**Values of layer spacing and energy above the bulk in sheets that contain bismuth**

For 15 sheets that contain bismuth, the layer spacing and energy above the bulk given below were calculated with MACE-MPA-0+D3(BJ) using MACE.

```
crystal,form,layer spacing (Å),energy above the bulk (J/m²)
BiBr3,2 layers,6.4370,0.145
LiBiBr2Cl2,5 layers,4.9501,0.209
AlBiS3,2 layers,9.2083,0.302
Bi4Se3S3,2 layers,9.3821,0.337
BiSbSe3,3 layers,9.4359,0.357
Bi2Se3,2 layers,9.5221,0.372
InBiSe3,2 layers,9.4075,0.379
BiSbTeSe2,3 layers,9.6359,0.395
BiSbTe2Se,3 layers,9.9725,0.443
Bi3SbTe4Se2,2 layers,10.0227,0.453
Y2Bi2Te3Se3,2 layers,10.0913,0.458
MnBi2Te2Se2,2 layers,13.2757,0.495
BiSbTe3,3 layers,10.1085,0.499
SrBiS2F,2 layers,13.9036,0.804
Bi2S2O,2 layers,13.6993,0.833
```

The layer spacing and the energy above the bulk tend to rise together in this table. One departure from the trend concerns BiBr3 and LiBiBr2Cl2. The layer spacing is 6.4370 Å for BiBr3 and 4.9501 Å for LiBiBr2Cl2, while the energy above the bulk is 0.145 J/m² and 0.209 J/m² respectively, so the energy above the bulk of BiBr3 is lower. Averaged over the 4 crystals that contain sulfur, the layer spacing is 11.5483 Å, compared with 9.3508 Å for the remaining entries. Of all entries, the largest layer spacing belongs to SrBiS2F (13.9036 Å) and the smallest layer spacing to LiBiBr2Cl2 (4.9501 Å).